We consider 6 films that contain antimony. Their surface energy and electron affinity were calculated with SIESTA at the PBE+D3(BJ) level and are listed below.

| crystal | crystal structure | film | surface energy (J/m²) | electron affinity (eV) |
|---|---|---|---|---|
| AlInBiSb(11-20) | R3m | 6.9 Å | 0.59 | 4.235 |
| GaInSb2(11-20) | P3m1 | 6.7 Å | 0.54 | 4.141 |
| MgSiSb2(010) | Pna2_1 | 4.5 Å | 0.57 | 4.037 |
| AlGaSbAs(11-20) | P3m1 | 4.2 Å | 0.61 | 3.603 |
| Ba2LaSbO6(010) | C2/m | 12.1 Å | 1.46 | 2.288 |
| Ba2AgSb(110) | Heusler | 5.9 Å | 0.72 | 1.949 |

The surface energy and the electron affinity tend to move in opposite directions: where the surface energy is higher, the electron affinity is usually smaller. An exception is AlInBiSb(11-20). Its surface energy of 0.59 J/m² exceeds the 0.54 J/m² of GaInSb2(11-20), but its electron affinity, 4.235 eV, is larger than that of GaInSb2(11-20), 4.141 eV. AlInBiSb(11-20) shows the largest electron affinity in the table (4.235 eV), while the smallest belongs to Ba2AgSb(110) (1.949 eV).